### Crystals of space group R3m: calculated volume per atom, elastic constant C11 and transverse speed of sound

Below are 16 crystals of space group R3m. Their volume per atom, elastic constant C11 and transverse speed of sound come from PET-OMat-S+D3(BJ) calculations carried out in UPET.

| crystal | volume per atom (Å³) | C11 (GPa) | transverse speed of sound (km/s) |
|---|---|---|---|
| Y2Sc2InN5 | 12.754 | 347.1 | 4.417 |
| Ga3In2N5 | 13.179 | 265.2 | 3.509 |
| Al4As3P | 22.109 | 138.9 | 3.463 |
| Al3In2AsP4 | 22.749 | 130.1 | 3.148 |
| AlGa2In2P5 | 22.266 | 132.6 | 3.086 |
| Ga4In3P7 | 22.455 | 127.1 | 2.916 |
| Ga7Sb3As4 | 25.436 | 104.4 | 2.454 |
| GaAlSb2 | 28.990 | 95.4 | 2.450 |
| Al5BiSb4 | 29.712 | 93.2 | 2.420 |
| In2AsP | 27.047 | 101.8 | 2.327 |
| MgCdSe2 | 27.272 | 73.7 | 1.806 |
| Mg2AsI | 30.545 | 58.7 | 1.663 |
| HgZnTe2 | 31.604 | 66.7 | 1.530 |
| Cd3HgSe3S | 27.983 | 75.3 | 1.519 |
| HgCdTe2 | 34.968 | 59.7 | 1.323 |
| Hg2TeSe | 32.350 | 66.8 | 1.304 |

HgCdTe2 has the largest volume per atom in the table, 34.968 Å³, and Y2Sc2InN5 the smallest, 12.754 Å³. The elastic constant C11 and the volume per atom tend to move in opposite directions: a higher elastic constant C11 usually means a smaller volume per atom. GaAlSb2 and MgCdSe2 go against this tendency: GaAlSb2 has the higher elastic constant C11 (95.4 GPa against 73.7 GPa), yet its volume per atom, 28.990 Å³, is larger than that of MgCdSe2, 27.272 Å³. Of the crystals listed, 6 contain indium. Their mean volume per atom is 20.075 Å³, compared with 29.097 Å³ for the others. These results say nothing about whether each crystal can be made. Several exist only as calculated structures.